Here we look at 19 crystals that contain arsenic. Their minimum direct gaps, as listed below, are results of calculations with SCAN, performed in VASP 6.6.1. These calculations start from crystal structures that had been relaxed with PBEsol. Unlike the other columns, the mean atomic mass does not come from the calculations but from the formula of each crystal.

```
crystal            minimum direct gap (eV)  mean atomic mass (u)
Al3As2P (Cmc2_1)                     2.431                  43.6
KAsO2 (Pbcm)                         4.095                  36.5
AlGaIn2As4 (Pmm2)                    0.582                  78.3
FeAs2 (Pnnm)                         0.760                  68.6
VPb2AsO6 (Amm2)                      1.627                  63.6
K4BeAs2 (R-3m)                       1.353                  45.0
Al3In2As3P2 (R3m)                    1.337                  59.7
Al3GaIn3As7 (R3m)                    0.393                  72.8
AlIn3As3P (Pm)                       0.697                  78.4
LaIn2AsO6 (P-3m1)                    2.550                  53.9
Al6SbAs5 (P31m)                      1.780                  54.9
LiBeAs (P4/nmm)                      1.693                  30.3
RbCaAs (P4/nmm)                      2.083                  66.8
K4NiPdAs4 (C2/m)                     0.535                  62.1
Al2AsP (Cc)                          1.761                  40.0
Al4AsP3 (Cm)                         2.022                  34.5
Ga2In2AsP3 (Pmm2)                    0.893                  67.1
AlGaSbAs (Pmm2)                      0.504                  73.3
In3As2P (Imm2)                       0.248                  87.5
```

In most cases, a crystal whose minimum direct gap is larger has a mean atomic mass that is lower. The trend does not hold for LaIn2AsO6 and LiBeAs. Although the minimum direct gap of LaIn2AsO6 is larger (2.550 eV compared with 1.693 eV), its mean atomic mass of 53.9 u is higher than the 30.3 u of LiBeAs. A further exception concerns RbCaAs and K4BeAs2: RbCaAs has the larger minimum direct gap (2.083 eV against 1.353 eV), yet its mean atomic mass is higher than that of K4BeAs2 (66.8 u against 45.0 u). Among these crystals, the minimum direct gap is largest for KAsO2 and smallest for In3As2P, with values of 4.095 eV and 0.248 eV respectively. Averaged over the 3 crystals that contain oxygen, the minimum direct gap comes to 2.757 eV, compared with 1.192 eV for the others.